### Calculated electron affinity, surface energy, band gap and mean nearest-neighbour distance for films with (110) faces that contain chlorine

For 8 films with (110) faces that contain chlorine, the table gives the electron affinity, surface energy, band gap and mean nearest-neighbour distance. These values come from calculations with PBE, carried out in GPAW 26.7.0.

| crystal | crystal structure | film | electron affinity (eV) | surface energy (J/m²) | band gap (eV) | mean nearest-neighbour distance (Å) |
|---|---|---|---|---|---|---|
| LiCl(110) | rock salt | 20.0 Å | 1.6 | 0.3 | 5.17 | 2.496 |
| Na2ClF(110) | P4/mmm | 10.6 Å | 1.7 | 0.0 | 5.02 | 2.478 |
| CaCl2(110) | fluorite | 9.4 Å | 1.9 | 0.2 | 4.56 | 2.763 |
| KCl(110) | CsCl type | 8.1 Å | 1.4 | 0.2 | 4.13 | 3.283 |
| RbNaICl(110) | P4mm | 6.5 Å | 1.9 | 0.1 | 4.06 | 2.920 |
| Pb2ClOF(110) | Cmme | 8.0 Å | 3.0 | 0.3 | 2.54 | 2.400 |
| CuCl(110) | zinc blende | 7.7 Å | 3.6 | 0.0 | 1.72 | 2.226 |
| Cs2PbCl6(110) | Fm-3m | 15.3 Å | 5.8 | 0.1 | 1.46 | 2.819 |

Of all the crystals listed, LiCl(110) has the largest band gap (5.17 eV) and Cs2PbCl6(110) the smallest (1.46 eV). If we compare the electron affinity with the band gap, the one generally rises as the other falls, though not in every case. The tendency does not always hold. For Na2ClF(110) the electron affinity is 1.7 eV, for KCl(110) it is 1.4 eV. The band gap of Na2ClF(110) is 5.02 eV, which is larger than the 4.13 eV of KCl(110).